This log entry collects the ionisation energy, minimum direct gap and electron affinity of 8 sheets that contain oxygen, calculated at the r2SCAN+rVV10 level in VASP. For the structures, a prior PBE+D3(BJ) relaxation was used.

```
crystal          form  ionisation energy (eV)  minimum direct gap (eV)  electron affinity (eV)
AlHO2        2 layers                    6.06                      5.2                    0.88
MgSn2O3  single layer                    5.16                      2.7                    2.52
Sb2Te2O      2 layers                    4.68                      0.5                    4.16
Tl2O         4 layers                    4.88                      1.1                    3.82
SbBrO        2 layers                    6.90                      2.6                    5.04
SnPbO2       2 layers                    3.47                      1.9                    2.02
PbO          2 layers                    4.96                      3.0                    2.23
Si2CO2   single layer                    7.42                      3.3                    4.21
```

- The highest ionisation energy in the table belongs to Si2CO2 (7.42 eV), the lowest ionisation energy to SnPbO2 (3.47 eV).
- There is a general tendency for a higher ionisation energy to come with a larger minimum direct gap.
- An exception is SbBrO against PbO. Its ionisation energy is higher (6.90 eV against 4.96 eV), yet its minimum direct gap is smaller (2.6 eV against 3.0 eV).
- The ionisation energy of Tl2O is 4.88 eV, close to the 4.96 eV of PbO, yet the minimum direct gap is 1.1 eV for one and 3.0 eV for the other.